Densities of states near the Fermi level for crystals that contain tellurium

This table gives the densities of states near the Fermi level of 10 crystals that contain tellurium. The values come from LAK calculations run in VASP. Atomic positions and cells were relaxed beforehand with r2SCAN. The mean atomic mass was taken from the formula, not from the calculations.

| crystal | structure | DOS within 0.2 eV of the Fermi level (states/eV per atom) | mean atomic mass (u) |
|---|---|---|---|
| Zr5Te4 | I4/m | 0.57 | 107.4 |
| Ti5Te4 | I4/m | 0.70 | 83.3 |
| HfPdTe2S2 | P2/m | 0.21 | 100.7 |
| Hg5Te4S | R3m | 0.05 | 154.5 |
| Al4TeSeO4 | Cmmm | 0.12 | 37.8 |
| Cd2TeS | R-3m | 0.17 | 96.1 |
| GaAgTe2 | P-42_1m | 0.23 | 108.2 |
| Cs4Si3Te3 | Fmm2 | 0.31 | 99.9 |
| Hf6FeTeS | P-6 | 0.58 | 142.9 |
| Hf5Te4 | I4/m | 0.51 | 155.9 |

Among these crystals, the density of states near the Fermi level is highest for Ti5Te4 (0.70 states/eV per atom). It is lowest for Hg5Te4S (0.05 states/eV per atom). In this table, the mean atomic mass does not follow the density of states near the Fermi level in any clear way. Consider the series Ti5Te4 0.70 states/eV per atom, Zr5Te4 0.57 states/eV per atom, Hf5Te4 0.51 states/eV per atom. One element moves down its group, and the density of states near the Fermi level falls at every step.

The calculations cover crystals that may never have been made. Some of them exist only on paper.